### Computed densities of states near the Fermi level of crystals of two elements

Using FLEUR MaX-R8.1 and LDA, we determined the densities of states near the Fermi level of 9 crystals of two elements. The table summarizes these results. The geometries were taken from an earlier relaxation with PBE. Values of the mean atomic mass were taken from the formula of each crystal rather than from the calculations.

```
crystal               DOS within 0.2 eV of the Fermi level (states/eV per atom)  mean atomic mass (u)
Hg2Pt (antifluorite)                                                       0.35                 198.8
Zr3N2 (R3m)                                                                0.75                  60.3
NiSi2 (fluorite)                                                           0.30                  38.3
CaTl3 (Cu3Au type)                                                         0.61                 163.3
Na2Zn (I4/mcm)                                                             0.43                  37.1
In2Pt (I4/mcm)                                                             0.38                 141.6
PtSi (Pnma)                                                                0.24                 111.6
Pt2Si3 (P6_3/mmc)                                                          0.32                  94.9
ZnAl3 (Cu3Au type)                                                         0.38                  36.6
```

We found no systematic connection between the mean atomic mass and the density of states near the Fermi level here. The density of states near the Fermi level ranged from 0.24 states/eV per atom for PtSi to 0.75 states/eV per atom for Zr3N2.